Calculated elastic constant C13, transverse speed of sound and density are given for 19 crystals of three elements. The calculations were done with SevenNet-0+D3(BJ) in SevenNet.

| crystal | structure | C13 (GPa) | transverse speed of sound (km/s) | density (g/cm³) |
|---|---|---|---|---|
| In6BSb7 | R3 | 33 | 1.3 | 5.8 |
| InAsO4 | P3_121 | 14 | 1.3 | 4.7 |
| MgCdTe2 | R3m | 30 | 1.4 | 4.8 |
| AlIn6Sb7 | R3 | 34 | 1.5 | 5.4 |
| CaWS4 | I4_1/a | 28 | 1.6 | 4.2 |
| Rb2NiO2 | I4/mmm | 17 | 1.7 | 3.9 |
| CdCS3 | R-3c | 45 | 1.8 | 3.7 |
| MgCdSe2 | R3m | 35 | 1.8 | 4.5 |
| In3As2P | I-4m2 | 45 | 2.0 | 5.3 |
| MgCdS2 | R3m | 41 | 2.2 | 3.5 |
| Al2SbAs | P-4m2 | 53 | 2.3 | 4.1 |
| LiTaO2 | P6_3/mmc | 92 | 2.4 | 9.7 |
| Al3SbAs2 | P3m1 | 41 | 2.4 | 3.9 |
| NbCuO3 | R-3c | 166 | 2.9 | 6.0 |
| NaTaO2 | P6_3/mmc | 94 | 3.0 | 9.1 |
| ScInO3 | R3m | 91 | 3.2 | 5.3 |
| AlIn3O6 | R3 | 109 | 3.2 | 6.6 |
| Si6SnC7 | R3m | 110 | 5.1 | 4.0 |
| Si6GeC7 | R3m | 104 | 5.7 | 3.7 |

A tendency is seen between transverse speed of sound and elastic constant C13. Where the transverse speed of sound is higher, the elastic constant C13 is mostly higher too. Rb2NiO2 is an exception. Its transverse speed of sound is higher than that of In6BSb7 (1.7 km/s against 1.3 km/s). Yet its elastic constant C13, 17 GPa, is lower than that of In6BSb7, 33 GPa.